The table lists the band gap, volume per atom and Poisson's ratio of 13 crystals that contain gallium. All values were calculated with PBE+D3(BJ) in VASP.

```
crystal,band gap (eV),volume per atom (Å³),Poisson's ratio
Ga3P3H2 (R3m),1.432,17.24,0.1676
AlGaIn2Te4 (P3m1),0.454,32.42,0.2426
GaSb (zinc blende),0.000,28.83,0.2512
GaInS2 (P6_3mc),0.997,23.80,0.2546
GaN (wurtzite),1.853,11.52,0.2548
GaN (zinc blende),1.678,11.53,0.2564
AlGa3Sb4 (P-43m),0.305,28.88,0.2569
Al2GaB3P3N3 (P-62m),0.187,14.34,0.2571
ScGaO3 (P3m1),1.731,11.86,0.2586
AlGa2B3As3N3 (P-62m),0.536,15.65,0.2614
GaAlSb2 (P-4m2),0.450,29.01,0.2618
AlGa2B3P3N3 (P-62m),0.234,14.61,0.2619
GaInSe3 (R3m),0.323,25.43,0.2908
```

Knowing the band gap of a crystal in this table says little about its Poisson's ratio.